**Calculated elastic constant C13, Debye temperature and elastic constant C11 for crystals of three elements**

The table lists elastic constant C13, Debye temperature and elastic constant C11 for 8 crystals of three elements, calculated with MACE-MPA-0 in MACE 0.3.16.

```
crystal           C13 (GPa)  elastic Debye temperature (K)  C11 (GPa)
Si8SnC (R3m)          54.80                          396.1      124.3
TaAl3Ru2 (P4mm)      134.02                          454.3      323.5
In3Pd8Bi (P-6m2)      63.96                          180.3      165.6
KLuTe2 (R-3m)         17.09                          173.7       54.0
AgGaS2 (I-42d)        49.29                          243.2       72.8
AgInTe2 (P-4m2)       31.58                          139.0       52.9
Ga3In2N5 (R3m)        62.46                          444.2      224.4
DyYN2 (P4/mmm)        82.75                          523.7      320.5
```

On the whole, Debye temperature follows elastic constant C11: the higher the elastic constant C11, the higher the Debye temperature, with exceptions. Compare TaAl3Ru2 and DyYN2. TaAl3Ru2 has a higher elastic constant C11 (323.5 GPa vs 320.5 GPa), but its Debye temperature is lower: 454.3 K vs 523.7 K. Debye temperature spans from 139.0 K for AgInTe2 to 523.7 K for DyYN2.